Young's modulus and elastic constant C44 of crystals of three elements

rSCAN calculations in GPAW give the Young's modulus and elastic constant C44 of the 12 crystals of three elements listed here.

| crystal | structure | Young's modulus (GPa) | C44 (GPa) |
|---|---|---|---|
| ScAlN2 | P4/mmm | 439.05 | 219.6 |
| YAlN2 | P4/mmm | 346.27 | 161.2 |
| ScInN2 | P4/mmm | 313.85 | 142.8 |
| TiNiGe | half-Heusler | 237.54 | 104.3 |
| TiPdGe | half-Heusler | 148.54 | 79.6 |
| TiNiSn | half-Heusler | 194.68 | 73.5 |
| Al4AsP3 | I-42m | 126.49 | 65.0 |
| LiZnP | half-Heusler | 135.76 | 61.5 |
| LiZnAs | half-Heusler | 111.69 | 51.3 |
| Sr3PbO | Pm-3m | 85.56 | 41.2 |
| NaLiS | half-Heusler | 39.49 | 10.7 |
| CsLiSe | P4/nmm | 31.03 | 10.4 |

The elastic constant C44 is highest for ScAlN2 and lowest for CsLiSe, at 219.6 GPa and 10.4 GPa. Crystals with a higher elastic constant C44 mostly have a higher Young's modulus as well. Exceptions exist. For TiPdGe, the elastic constant C44 is 79.6 GPa and the Young's modulus 148.54 GPa, for TiNiSn they are 73.5 GPa and 194.68 GPa, so the elastic constant C44 of TiPdGe is higher while its Young's modulus is lower. The 3 crystals that contain nitrogen have a mean elastic constant C44 of 174.5 GPa, the others one of 55.3 GPa.